For each of 11 crystals that contain gallium, the table gives the mean nearest-neighbour distance, shear modulus and Debye temperature as calculated with r2SCAN in VASP.

| crystal | mean nearest-neighbour distance (Å) | shear modulus (GPa) | elastic Debye temperature (K) |
|---|---|---|---|
| Al3GaO6 (R3) | 1.8674 | 148.3 | 904 |
| NbGaO4 (P2/c) | 1.9199 | 83.5 | 571 |
| Ti3GaN4 (Pm-3m) | 2.1275 | 145.7 | 780 |
| AlGa2In3Sb6 (P31m) | 2.7101 | 26.4 | 231 |
| Al3GaH12 (R-3m) | 1.7133 | 34.0 | 697 |
| GaAgHg2Se3S (Cm) | 2.4480 | 15.8 | 173 |
| GaN (P6_3/mmc) | 1.9126 | 88.8 | 560 |
| Al2GaP3 (I-4m2) | 2.3657 | 52.0 | 509 |
| GaInP2 (R3m) | 2.4094 | 43.0 | 362 |
| CsGaCl3 (cubic perovskite) | 2.7856 | 16.3 | 230 |
| Al2GaAg3S6 (P31m) | 2.4131 | 31.2 | 322 |

Of all the entries, CsGaCl3 has the largest mean nearest-neighbour distance, at 2.7856 Å. The smallest mean nearest-neighbour distance, 1.7133 Å, is found for Al3GaH12. As a tendency, a larger mean nearest-neighbour distance goes with a lower Debye temperature. Ti3GaN4 and GaN run against this: Ti3GaN4 has the larger mean nearest-neighbour distance (2.1275 Å against 1.9126 Å), yet its Debye temperature is higher, 780 K against 560 K.